Effective electron mass and band gap across crystals of space group Cm

For 6 crystals of space group Cm, the effective electron mass and band gap given here were computed with LDA, using VASP. Atomic positions and cells were taken from a prior relaxation with r2SCAN+rVV10. Mean atomic masses are listed for reference. They follow from the formulas rather than from the calculations.

\begin{tabular}{lrrr}
\hline
crystal & electron mass (mₑ) & band gap (eV) & mean atomic mass (u) \\
\hline
NaCNO & 0.665 & 4.38 & 16.3 \\
CuCNO & 1.696 & 2.34 & 26.4 \\
AgCNO & 1.082 & 2.20 & 37.5 \\
Ge4TeSe2S & 0.240 & 0.82 & 76.0 \\
Mo4Te5S3 & 0.609 & 0.51 & 93.2 \\
W2Te3S & 0.504 & 0.70 & 130.4 \\
\hline
\end{tabular}

The largest band gap in the set belongs to NaCNO (4.38 eV), and the smallest belongs to Mo4Te5S3 (0.51 eV). There is a broad tendency for the band gap to move opposite to the mean atomic mass, so that a higher mean atomic mass mostly comes with a smaller band gap.

Not every pair follows it, however. For W2Te3S the mean atomic mass is 130.4 u and for Mo4Te5S3 it is 93.2 u, so W2Te3S has the higher mean atomic mass, but its band gap of 0.70 eV is larger than the 0.51 eV found for Mo4Te5S3. Separating out the 3 crystals that contain sulfur gives a mean band gap of 0.68 eV for that group and 2.97 eV for the remainder.